**Volume per atom, density of states near the Fermi level and net spin moment per atom, calculated for crystals that contain tungsten**

This brief covers 9 crystals that contain tungsten. Their volume per atom, density of states near the Fermi level and net spin moment per atom were calculated with r2SCAN, run in the unnamed code. The mean atomic mass is fixed by the formula and does not depend on the calculations.

\begin{tabular}{lrrrrr}
\hline
crystal & structure & mean atomic mass (u) & volume per atom (Å³) & DOS within 0.2 eV of the Fermi level (states/eV per atom) & net moment per atom (μB) \\
\hline
CoW & CsCl type & 121.39 & 13.491 & 0.66 & 1.18 \\
Co4W & I4/m & 83.91 & 11.561 & 0.72 & 1.07 \\
CoW7 & C2/m & 168.23 & 15.447 & 0.46 & 0.28 \\
CoW7 & Cmmm & 168.23 & 15.432 & 0.49 & 0.28 \\
Sr2WMoO6 & Fm-3m & 55.10 & 12.827 & 0.18 & 0.20 \\
VWO5 & Amm2 & 44.97 & 12.487 & 0.19 & 0.13 \\
CrWAsO & P4/nmm & 81.69 & 17.399 & 0.27 & 0.00 \\
CrWPO & P4/nmm & 70.70 & 16.278 & 0.32 & 0.00 \\
CrWSbO & P4/nmm & 93.40 & 19.390 & 0.37 & 0.00 \\
\hline
\end{tabular}

Averaged over the 5 crystals that contain oxygen, the net spin moment per atom is 0.07 μB. The remaining crystals average 0.70 μB. As a tendency, a larger net spin moment per atom goes with a higher density of states near the Fermi level.

Compare Sr2WMoO6 with CrWPO: the net spin moment per atom is 0.20 μB against 0.00 μB, so larger for Sr2WMoO6, while the density of states near the Fermi level of Sr2WMoO6 is lower, 0.18 states/eV per atom against 0.32 states/eV per atom. Similarly, VWO5 has a larger net spin moment per atom than CrWSbO, at 0.13 μB compared with 0.00 μB, while its density of states near the Fermi level is lower, at 0.19 states/eV per atom compared with 0.37 states/eV per atom.